Computed maximum shift of a host atom and defect formation energy across point defects in crystals that contain oxygen

For 13 point defects in crystals that contain oxygen, the maximum shift of a host atom and defect formation energy were calculated with MACE-MPA-0 using MACE, and the table gives the results.

| crystal | crystal structure | defect | max. shift of a host atom (Å) | defect formation energy (eV) |
|---|---|---|---|---|
| Hf3TiO8 | P-43m | Hf vacancy, cell of 23 atoms | 0.354 | 16.21 |
| NbBO4 | I4_1/amd | Nb vacancy, cell of 35 atoms | 0.135 | 15.16 |
| Ba3Sn2PbO9 | P-3m1 | Ba vacancy (site 2 of 2), cell of 29 atoms | 0.170 | 8.52 |
| MgZnO2 | P3m1 | Mg vacancy (site 3 of 3), cell of 47 atoms | 0.373 | 6.72 |
| HfSiO4 | I4_1/amd | O vacancy, cell of 35 atoms | 0.229 | 5.93 |
| Ba2SrHfTi2O9 | P3m1 | Sr interstitial, cell of 31 atoms | 1.116 | 4.61 |
| Ba2ZnO3 | C2/c | O vacancy (site 3 of 4), cell of 23 atoms | 0.311 | 4.30 |
| InCuSn2O6 | R3 | In vacancy, cell of 39 atoms | 1.137 | 2.77 |
| Sn3PbO4 | – | Sn vacancy (site 1 of 2), sheet, cell of 31 atoms | 0.370 | 2.20 |
| ZrHfTiGeO8 | I-4 | O interstitial, cell of 25 atoms | 0.663 | 2.10 |
| ZnO | rock salt | H interstitial, cell of 33 atoms | 0.270 | 1.41 |
| InGaZnO4 | R3m | In-on-Ga antisite, cell of 28 atoms | 0.160 | 1.26 |
| CdSb2O6 | P-31m | H interstitial, cell of 28 atoms | 0.211 | −0.35 |

No clear link between the maximum shift of a host atom and the defect formation energy appears in these data. The In vacancy in InCuSn2O6 has the largest maximum shift of a host atom, 1.137 Å, while the Nb vacancy in NbBO4 has the smallest, 0.135 Å. All defects are neutral, with energies given for atoms exchanged with the pure elements.